This table holds calculated effective electron masses for 16 crystals that contain cadmium. The method is mBJ, and the program is VASP 6.6.1. The crystal structures were relaxed beforehand with PBEsol, a different method from the one used here. Mean atomic mass is given for reference. It is determined by the formula, not computed.

| crystal | structure | mean atomic mass (u) | electron mass (mₑ) |
|---|---|---|---|
| Zn2CdHgTe2Se2 | Pmm2 | 107.11 | 0.144 |
| CdTe | wurtzite | 120.00 | 0.147 |
| ZnCd4Te5 | R3m | 115.30 | 0.153 |
| ZnCd3Te2Se2 | Pm | 101.97 | 0.177 |
| Mg3ZnCd4Te8 | I-4m2 | 100.55 | 0.185 |
| Cd4TeS3 | Cm | 84.18 | 0.225 |
| Zn4CdSeS4 | R3m | 58.11 | 0.266 |
| Zn3Cd2S5 | R3m | 58.13 | 0.269 |
| In2Cd3SnO8 | Cm | 58.11 | 0.285 |
| MgZn4Cd3O8 | R-3m | 46.94 | 0.285 |
| AlGaCdS4 | I-4 | 48.19 | 0.319 |
| MgZnCd2S4 | P3m1 | 55.34 | 0.327 |
| MgZn2CdO4 | P3m1 | 41.43 | 0.432 |
| CdPbSeS | P3m1 | 107.66 | 0.479 |
| Cd2SeSO8 | Amm2 | 38.65 | 0.593 |
| CdCoF4 | Cmmm | 41.22 | 0.624 |

Crystals with a larger effective electron mass mostly have a lower mean atomic mass. Zn4CdSeS4 and CdPbSeS are one counterexample. The effective electron mass of CdPbSeS (0.479 mₑ) is larger than that of Zn4CdSeS4 (0.266 mₑ), but the mean atomic mass of CdPbSeS (107.66 u) is higher than that of Zn4CdSeS4 (58.11 u). The 6 crystals that contain tellurium have a mean effective electron mass of 0.172 mₑ. The others average 0.388 mₑ. The effective electron mass ranges from 0.144 mₑ for Zn2CdHgTe2Se2 up to 0.624 mₑ for CdCoF4.